Using VASP, the basal-plane product of resistivity and mean free path and Drude plasma energy of the 16 crystals that contain antimony collected in this table were computed with PBEsol. As for the mean atomic mass, it is fixed by the formula and does not depend on the calculations.

```
crystal     structure  basal-plane product of resistivity and mean free path (×10⁻¹⁶ Ω m²)  Drude plasma energy (eV)  mean atomic mass (u)
AgSb          WC type                                                                  8.0                       8.4                114.81
Ag2AuSb         P-6m2                                                                  8.3                       8.0                133.62
InCu2Sb         P-6m2                                                                  9.9                       7.0                 90.92
InCu2Au2Sb       I4mm                                                                  9.3                       6.5                126.27
In2Ag2SnSb      P-4m2                                                                 12.4                       6.5                114.31
In2Ni2SnSb      P-4m2                                                                 13.4                       4.9                 97.92
In2SbN            R3m                                                                 16.7                       4.1                 91.35
Zr2GaSb3        P-4m2                                                                 15.8                       3.8                102.91
Lu3Sb2S         P-3m1                                                                 21.3                       3.6                133.41
Zr2CuSb3        P-4m2                                                                 15.9                       3.5                101.88
CaFe2Sb2       I4/mmm                                                                 13.8                       3.4                 79.06
Y3Sb2S          P-3m1                                                                 22.7                       3.3                 90.38
AlInSbN           R3m                                                                 26.9                       3.1                 69.39
La3Sb2S         P-3m1                                                                 27.0                       2.9                115.39
NbGeSb         P4/nmm                                                                 39.2                       2.2                 95.77
NaZnSb         P4/nmm                                                                 63.0                       1.8                 70.04
```

The lowest Drude plasma energy is found for NaZnSb (1.8 eV), the highest Drude plasma energy for AgSb (8.4 eV). In most cases, a higher Drude plasma energy goes together with a smaller basal-plane product of resistivity and mean free path. Compared with CaFe2Sb2, In2SbN has a higher Drude plasma energy (4.1 eV vs. 3.4 eV) and still a larger basal-plane product of resistivity and mean free path (16.7 ×10⁻¹⁶ Ω m² vs. 13.8 ×10⁻¹⁶ Ω m²), contrary to the trend. Calculations of this kind do not show whether all of these crystals can be made, and some of them exist only on paper.